### Calculated maximum gap near the Fermi level and substitution energy of point defects in crystals that contain sulfur

For 11 point defects in crystals that contain sulfur, we calculated the maximum gap near the Fermi level and substitution energy with PBEsol, using Quantum ESPRESSO, and gathered the results in the table.

| crystal | crystal structure | defect | max. gap near the Fermi level (eV) | substitution energy (eV) |
|---|---|---|---|---|
| MgCo2S4 | spinel | As-doped, cell of 28 atoms | 0.252 | 1.64 |
| MnS | R-3m | P-doped, cell of 28 atoms | 0.282 | 1.33 |
| SnS2 | I4_1/amd | Pb-doped, cell of 24 atoms | 0.418 | 1.33 |
| ZnS | P6_3mc | Al-doped, +1.6% biaxial strain in the (0001) plane, cell of 32 atoms | 1.989 | 1.01 |
| Ba3Sc2S6 | I4/mmm | Sr-doped, cell of 33 atoms | 0.998 | 0.43 |
| RbYSO | Pmm2 | Se-doped, cell of 32 atoms | 1.293 | 0.39 |
| KHS | Pmc2_1 | Se-doped, cell of 24 atoms | 2.917 | 0.35 |
| CdPbSeS | R3m | In-doped, cell of 28 atoms | 0.236 | 0.27 |
| Mn2SeS | R-3m | Br-doped, cell of 28 atoms | 0.530 | 0.22 |
| Sb2S3 | – | Sn-doped, sheet, cell of 30 atoms | 0.795 | 0.15 |
| Pb2TeS | R-3m | Cl-doped, cell of 28 atoms | 0.477 | -0.63 |

There is no clear trend linking maximum gap near the Fermi level and substitution energy among these crystals. As-doped MgCo2S4 has the highest substitution energy in the table, at 1.64 eV, and Cl-doped Pb2TeS the lowest, at -0.63 eV. These are neutral defects, and any atom added or removed is exchanged with its pure element.